Here we have 6 crystals of space group Imm2 that contain antimony, and for each one the estimated Vickers hardness and density were calculated with PBEsol, using GPAW.

| crystal | estimated Vickers hardness (GPa) | density (g/cm³) |
|---|---|---|
| GaIn2Sb3 | 3.6 | 5.70 |
| Al2InSb3 | 4.0 | 4.82 |
| In3SbP2 | 4.2 | 5.21 |
| Al3Sb2As | 4.8 | 4.11 |
| Al3SbAsP | 5.5 | 3.56 |
| Al5SbAs4 | 5.6 | 3.83 |

GaIn2Sb3 comes out with the highest density in the table, 5.70 g/cm³, while Al3SbAsP has the lowest, 3.56 g/cm³. On the whole, the higher the estimated Vickers hardness, the lower the density, as a rule rather than without fail. Compare In3SbP2 with Al2InSb3. The estimated Vickers hardness is higher for In3SbP2 (4.2 GPa against 4.0 GPa), but the density of In3SbP2 is higher (5.21 g/cm³ against 4.82 g/cm³).